Table of band gaps for crystals that contain hafnium

For 12 crystals that contain hafnium, I calculated the band gaps with WC in ABINIT 10.8.3, and the results are in the table below. The crystal structures were relaxed with PBE before these calculations. The mean atomic mass in the table is not a calculated result. It follows directly from the formula.

| crystal | structure | band gap (eV) | mean atomic mass (u) |
|---|---|---|---|
| ZrHf | WC type | 0.000 | 134.9 |
| HfTa5C6 | P-3m1 | 0.000 | 96.3 |
| ZrHf4C5 | I4/mmm | 0.000 | 86.5 |
| HfSO | half-Heusler | 1.183 | 75.5 |
| ZrHfN2 | Pmmn | 0.000 | 74.4 |
| Ba2CaHf3O9 | Amm2 | 3.610 | 66.3 |
| HfSnO4 | Pnc2 | 2.678 | 60.2 |
| HfSiC2 | R3m | 1.195 | 57.6 |
| ZrHfO4 | Pban | 4.220 | 55.6 |
| Sr2HfTiO6 | P4mm | 1.820 | 49.8 |
| HfTiO4 | P4/nbm | 2.915 | 48.4 |
| Zr2HfTiO8 | Cmm2 | 2.547 | 44.7 |

The 7 crystals that contain oxygen have a mean band gap of 2.710 eV, and the others one of 0.239 eV. Broadly speaking, a crystal with a larger band gap has a lower mean atomic mass, but the pattern is not strict. Ba2CaHf3O9 doesn't follow this. Its band gap is larger than that of Sr2HfTiO6 (3.610 eV against 1.820 eV), yet its mean atomic mass, 66.3 u, is higher than the 49.8 u of Sr2HfTiO6. The same goes for ZrHfO4 compared with Zr2HfTiO8. Its band gap is larger, 4.220 eV versus 2.547 eV, but its mean atomic mass, at 55.6 u, is higher than the 44.7 u of Zr2HfTiO8. As usual for WC, expect these band gaps to be smaller than measured ones.